The table lists 6 crystals of four elements with their formation energy, maximum zone-centre phonon frequency without LO shift and minimum optical phonon frequency. We calculate all values with MACE-MPA-0 in MACE.

```
crystal             formation energy (eV/atom)  max. phonon at Γ, no LO shift (cm⁻¹)  min. optical phonon at Γ (cm⁻¹)
Sc2AlGaN4 (I-4)                          −1.24                                   612                              196
TiAlNiCu (F-43m)                         −0.47                                   283                              119
CrMoSiGe (P2_1)                          −0.22                                   373                              106
Hf2Ta3Nb2C7 (I4mm)                       −0.75                                   633                               70
Sr2Hf2SiCl5 (Immm)                       −1.59                                   380                              −41
YHfNO2 (Pmma)                            −2.65                                   913                             −278
```

Crystals with a higher formation energy mostly have a lower maximum zone-centre phonon frequency without LO shift. Sr2Hf2SiCl5 has a formation energy of −1.59 eV/atom and a maximum zone-centre phonon frequency without LO shift of 380 cm⁻¹. Hf2Ta3Nb2C7 has a higher formation energy, −0.75 eV/atom. Its maximum zone-centre phonon frequency without LO shift, 633 cm⁻¹, is nonetheless higher. This pair goes against the trend. The mean formation energy is −1.66 eV/atom for the 3 crystals that contain hafnium and −0.64 eV/atom for all others.

A negative entry here does not describe a real negative frequency. It represents an imaginary frequency. When one appears, the structure is not stable in this form. We cannot tell from these calculations whether all the crystals can be made. Some of them are so far only on paper.